The following data cover 10 crystals that contain silicon. For each, the table gives the band gap and mean nearest-neighbour distance, calculated with MS2 in GPAW 26.7.0.

```
crystal,structure,band gap (eV),mean nearest-neighbour distance (Å)
Si3N4,Fd-3m,3.81,1.81
Ag2SiF6,Fm-3m,2.45,1.94
NiRuSi4,C2/m,0.00,2.34
SiGe,Pmna,0.75,2.38
Hf2CoPt2Si4,Imm2,0.00,2.43
SiSn,P-6m2,0.56,2.48
SiGe2Sn,P-4m2,0.40,2.48
ZrNb2PdSi4,Pm,0.00,2.49
TiNb2PdSi4,Pm,0.00,2.53
MoSi2,I4/mmm,0.00,2.59
```

As a rule, crystals with a larger band gap have a smaller mean nearest-neighbour distance, though the tendency is not strict. One exception is SiSn. Its band gap is larger than that of NiRuSi4 (0.56 eV against 0.00 eV), yet its mean nearest-neighbour distance is larger (2.48 Å against 2.34 Å).

Whether all of these crystals can be prepared is not something these calculations can answer. Some are known only from calculations.